### Crystals of space group Cm, with calculated Poisson's ratio and longitudinal speed of sound

This table gives the Poisson's ratio and longitudinal speed of sound of 17 crystals of space group Cm. The values come from PET-OMat-S calculations run in UPET 0.3.1.

| crystal | Poisson's ratio | longitudinal speed of sound (km/s) |
|---|---|---|
| TaMo3CN | 0.36 | 5.77 |
| Mg2CdHgTe4 | 0.35 | 3.17 |
| GaAgHg2SeS3 | 0.35 | 3.46 |
| Cd4Te2SeS | 0.34 | 3.35 |
| Zn2Cd3HgS6 | 0.34 | 4.12 |
| ZnInAgTe3 | 0.33 | 3.18 |
| Al5Cu4Au | 0.30 | 5.16 |
| Si4SnC | 0.27 | 6.11 |
| Al4In2As3P3 | 0.27 | 5.52 |
| Al5Sb3AsP | 0.26 | 5.18 |
| Si3Sn2C3 | 0.25 | 6.62 |
| Al3Ga2Sb2As3 | 0.24 | 4.83 |
| Si8Ge3C5 | 0.23 | 8.03 |
| Ta3Si5Ge | 0.23 | 5.86 |
| Si4GeSn2C5 | 0.21 | 7.58 |
| Si5GeSnC3 | 0.21 | 6.49 |
| B3SbAsP | 0.16 | 7.30 |

The Poisson's ratio mostly falls as the longitudinal speed of sound rises. Crystals with a higher longitudinal speed of sound usually show a lower Poisson's ratio. TaMo3CN and ZnInAgTe3 go against this tendency. TaMo3CN has the higher longitudinal speed of sound of the two (5.77 km/s against 3.18 km/s). Yet its Poisson's ratio is higher (0.36 against 0.33). The comparison of Si4SnC with Al3Ga2Sb2As3 gives another counterexample. For longitudinal speed of sound, the values are 6.11 km/s for Si4SnC and 4.83 km/s for Al3Ga2Sb2As3, so the longitudinal speed of sound of Si4SnC is higher. For Poisson's ratio, the values are 0.27 for Si4SnC and 0.24 for Al3Ga2Sb2As3, so the Poisson's ratio of Si4SnC is higher. Among these crystals, the longitudinal speed of sound is highest for Si8Ge3C5 (8.03 km/s). It is lowest for Mg2CdHgTe4 (3.17 km/s). Split the table by whether the crystals contain tellurium. The 3 that do have a mean longitudinal speed of sound of 3.23 km/s. The others average 5.86 km/s.